The values below were calculated, not measured. They cover band gap, density and mean nearest-neighbour distance for 7 crystals of space group I-4m2 that contain tellurium and were obtained with PBE+D3(BJ) in CP2K.

| crystal | band gap (eV) | density (g/cm³) | mean nearest-neighbour distance (Å) |
|---|---|---|---|
| LaAlTe3 | 0.0 | 5.012 | 2.84 |
| ZnCd2Te3 | 0.8 | 5.665 | 2.75 |
| Hg5TeSe2S2 | 0.0 | 7.647 | 2.65 |
| Cd5TeSe2S2 | 0.5 | 5.312 | 2.63 |
| Mg5TeSe2S2 | 1.8 | 2.988 | 2.55 |
| Zn5TeSe4 | 1.0 | 5.335 | 2.48 |
| Zn5TeSe2S2 | 1.1 | 4.986 | 2.43 |

The largest mean nearest-neighbour distance was found for LaAlTe3, at 2.84 Å. The smallest mean nearest-neighbour distance was that of Zn5TeSe2S2, at 2.43 Å. In most pairs of crystals, the one with the larger mean nearest-neighbour distance had the smaller band gap. The comparison of ZnCd2Te3 with Hg5TeSe2S2 ran the other way. With 2.75 Å against 2.65 Å, ZnCd2Te3 had the larger mean nearest-neighbour distance, yet its band gap of 0.8 eV was larger than the 0.0 eV of Hg5TeSe2S2. With one element moving down its group, as in Zn5TeSe2S2 2.43 Å, Cd5TeSe2S2 2.63 Å, Hg5TeSe2S2 2.65 Å, the mean nearest-neighbour distance rose every time.